### Point defects in crystals that contain selenium: change in volume per atom and distance to the site's neighbours

The values of change in volume per atom and distance to the site's neighbours shown here for 14 point defects in crystals that contain selenium were obtained from calculations with r2SCAN+D3(BJ), run in VASP 6.6.1.

| crystal | crystal structure | defect | change in volume (%) | mean distance to neighbours (Å) |
|---|---|---|---|---|
| Sn2SeS3 | P3m1 | 25% Bi | 1.014 | 3.2332 |
| BiSbTe2Se | Pm | 25% As | −7.693 | 2.9670 |
| Sb4Te5Se | P2/m | As-doped, cell of 40 atoms | −1.588 | 2.9464 |
| TaWTe2Se2 | P3m1 | Sb-doped, cell of 24 atoms | −1.020 | 2.8964 |
| WTeSe | P-6m2 | Nb-doped, cell of 24 atoms | 1.124 | 2.7605 |
| Ta2Se | P4/nmm | Cl-doped, cell of 24 atoms | 0.038 | 2.7035 |
| TeSe | P2 | 16.7% Sb | −2.869 | 2.6919 |
| Ga4TeSe3 | P6_3mc | 12.5% Ge | −1.482 | 2.6663 |
| HfSeS | P-6m2 | Cl-doped, cell of 24 atoms | −1.460 | 2.6656 |
| SnSe2 | CdI2 type | 25% V | −7.015 | 2.5645 |
| Mo4Se7S | P3m1 | Al-doped, cell of 36 atoms | 0.967 | 2.5533 |
| ZrSeS | P6_3mc | P-doped, cell of 24 atoms | 0.983 | 2.4935 |
| Mo4Se5S3 | P3m1 | 20% P | −2.435 | 2.4078 |
| Mo2SeS3 | P2_1/m | 8.33% P | −0.812 | 2.4046 |

Of all the entries, Nb-doped WTeSe reaches the largest change in volume per atom and BiSbTe2Se with 25% As the smallest, with 1.124 % and −7.693 % respectively. No clear connection between distance to the site's neighbours and change in volume per atom can be seen among these crystals.